**A table of effective hole mass, effective electron mass and minimum direct gap for crystals of two elements**

This table brings together 6 crystals of two elements and their effective hole mass, effective electron mass and minimum direct gap. The numbers come from PBEsol+D3 calculations run in GPAW. All calculations start from crystal structures relaxed with r2SCAN+D3(BJ). Unlike the other columns, the mean atomic mass needs no calculation: it comes straight from the formula.

| crystal | structure | hole mass (mₑ) | mean atomic mass (u) | electron mass (mₑ) | minimum direct gap (eV) |
|---|---|---|---|---|---|
| InSe | P-6m2 | 0.108 | 96.90 | 0.1 | 0.30 |
| GaSe | P-6m2 | 0.240 | 74.35 | 0.1 | 0.89 |
| BeCl2 | Ibam | 3.038 | 26.64 | 0.4 | 6.74 |
| AlSe | P-6m2 | 0.442 | 52.98 | 0.6 | 1.95 |
| AsI3 | R-3 | 1.165 | 113.91 | 0.7 | 2.15 |
| BrF3 | Cmc2_1 | 1.763 | 34.22 | 1.5 | 2.46 |

The effective hole mass ranges from 0.108 mₑ for InSe up to 3.038 mₑ for BeCl2. There are no exceptions in this table: the ranking by effective hole mass and the ranking by minimum direct gap are identical. The mean effective hole mass is 0.263 mₑ among the 3 crystals that contain selenium, compared with 1.989 mₑ among the rest.